# A table of lattice parameter a, maximum atomic spin moment, degree of spin polarisation near the Fermi level and density of states near the Fermi level for crystals of space group F-43m that contain manganese

This table gathers lattice parameter a, maximum atomic spin moment, degree of spin polarisation near the Fermi level and density of states near the Fermi level for 17 crystals of space group F-43m that contain manganese. All of them came from PBEsol calculations run in VASP 6.6.1.

| crystal | a (Å) | max. spin moment of an atom (μB) | degree of spin polarisation (%) | DOS within 0.2 eV of the Fermi level (states/eV per atom) |
|---|---|---|---|---|
| MnAlFeCo | 5.61 | 2.352 | 96.33 | 1.02 |
| MnGaFeCo | 5.62 | 2.445 | 90.04 | 0.99 |
| MnFeCoGe | 5.63 | 2.659 | 90.88 | 0.61 |
| MnCoNiGe | 5.69 | 3.181 | 44.34 | 0.94 |
| MnCoRhGe | 5.85 | 3.324 | 86.64 | 0.28 |
| MnNiRuGe | 5.86 | 3.291 | 33.14 | 0.74 |
| Mn2CoSb | 5.90 | 2.931 | 95.55 | 0.79 |
| MnInFeCo | 5.92 | 2.610 | 25.84 | 1.28 |
| MgMn2Co | 5.93 | 3.269 | 17.38 | 0.75 |
| MnNiPdGe | 5.94 | 3.569 | 20.07 | 0.58 |
| MnGaNiPt | 5.95 | 3.507 | 28.99 | 0.62 |
| MnNiAuGe | 6.09 | 3.642 | 11.33 | 0.58 |
| MnGaAgPt | 6.20 | 3.696 | 24.44 | 0.45 |
| TaNbMn4 | 6.73 | 0.418 | 9.94 | 1.53 |
| ScHfMn4 | 6.86 | 0.519 | 41.18 | 1.22 |
| TbLuMn4 | 7.03 | 5.999 | 57.05 | 2.03 |
| BaMnWSiO6 | 7.93 | 3.727 | 8.22 | 0.43 |

Crystals with a larger lattice parameter a mostly had a lower degree of spin polarisation near the Fermi level. Not every pair followed this tendency. TbLuMn4 had the larger lattice parameter a (7.03 Å against 5.93 Å for MgMn2Co), yet its degree of spin polarisation near the Fermi level was higher: 57.05 % against 17.38 %. Along the series MnAlFeCo 96.33 %, MnGaFeCo 90.04 %, MnInFeCo 25.84 %, in which one element moved down a group of the periodic table, the degree of spin polarisation near the Fermi level fell at every step.